Table of density, density of states near the Fermi level, mean nearest-neighbour distance and formation energy for crystals of space group P-6m2

Calculations with PBEsol in VASP 6.6.1 yield the density, density of states near the Fermi level, mean nearest-neighbour distance and formation energy of the 11 crystals of space group P-6m2 in the table.

| crystal | density (g/cm³) | DOS within 0.2 eV of the Fermi level (states/eV per atom) | mean nearest-neighbour distance (Å) | formation energy (eV/atom) |
|---|---|---|---|---|
| Sc2AlBi3 | 7.73 | 0.36 | 2.97 | -0.323 |
| Li2TlCuS2 | 5.35 | 0.15 | 2.70 | -0.302 |
| Sc2TlP3 | 5.38 | 0.29 | 2.66 | -0.710 |
| YGaNi3Bi | 9.03 | 0.86 | 2.57 | -0.286 |
| Cu3Ru | 10.01 | 0.77 | 2.54 | 0.181 |
| HfNbNi6 | 10.67 | 0.55 | 2.49 | -0.432 |
| MnFe7 | 9.39 | 1.20 | 2.38 | -0.029 |
| Cu3AsP | 5.86 | 0.74 | 2.25 | 0.210 |
| Sc2MnSO3 | 3.53 | 0.28 | 2.10 | -2.384 |
| Mg2MoC2F | 4.28 | 0.55 | 2.02 | -0.636 |
| MnGa2GeO6 | 5.58 | 0.15 | 1.93 | -1.583 |

A mean density of states near the Fermi level of 0.31 states/eV per atom holds for the 3 crystals that contain scandium, and one of 0.62 states/eV per atom for the others. Crystals with a higher formation energy tend to have a higher density of states near the Fermi level as well. The tendency does not hold for Li2TlCuS2 and Mg2MoC2F: the formation energy of Li2TlCuS2 is higher (-0.302 eV/atom against -0.636 eV/atom), but its density of states near the Fermi level, 0.15 states/eV per atom, is lower than that of Mg2MoC2F, 0.55 states/eV per atom.